## On the density, formation energy, maximum atomic spin moment and mean nearest-neighbour distance of crystals that contain cobalt

The table below lists the density, formation energy, maximum atomic spin moment and mean nearest-neighbour distance of 6 crystals that contain cobalt, as they were calculated with PBEsol in VASP 6.6.1.

```json
[
  {"crystal": "MnFeCo2Ni4", "structure": "C2/m", "density (g/cm³)": 9.1, "formation energy (eV/atom)": -0.03, "max. spin moment of an atom (μB)": 2.76, "mean nearest-neighbour distance (Å)": 2.462},
  {"crystal": "Co4NiPt2", "structure": "C2/m", "density (g/cm³)": 13.6, "formation energy (eV/atom)": 0.01, "max. spin moment of an atom (μB)": 1.75, "mean nearest-neighbour distance (Å)": 2.458},
  {"crystal": "Mn2CoNi5", "structure": "Pmmm", "density (g/cm³)": 9.0, "formation energy (eV/atom)": -0.05, "max. spin moment of an atom (μB)": 2.86, "mean nearest-neighbour distance (Å)": 2.454},
  {"crystal": "MnCo2", "structure": "Fmmm", "density (g/cm³)": 8.9, "formation energy (eV/atom)": 0.15, "max. spin moment of an atom (μB)": 1.79, "mean nearest-neighbour distance (Å)": 2.399},
  {"crystal": "Co3NiSiGe", "structure": "Pm", "density (g/cm³)": 8.6, "formation energy (eV/atom)": -0.40, "max. spin moment of an atom (μB)": 0.52, "mean nearest-neighbour distance (Å)": 2.313},
  {"crystal": "Co2Ni2SiGe", "structure": "P-6m2", "density (g/cm³)": 8.6, "formation energy (eV/atom)": -0.38, "max. spin moment of an atom (μB)": 0.23, "mean nearest-neighbour distance (Å)": 2.310}
]
```

The maximum atomic spin moment and the mean nearest-neighbour distance went largely together: a larger maximum atomic spin moment usually came with a larger mean nearest-neighbour distance. This did not hold for Mn2CoNi5 and MnFeCo2Ni4. The maximum atomic spin moment of Mn2CoNi5 was larger (2.86 μB against 2.76 μB), while its mean nearest-neighbour distance was smaller (2.454 Å against 2.462 Å). For the 3 crystals that contain manganese, the mean maximum atomic spin moment was 2.47 μB. For the rest of the table it was 0.83 μB. Of all the crystals listed, Mn2CoNi5 had the largest maximum atomic spin moment and Co2Ni2SiGe the smallest.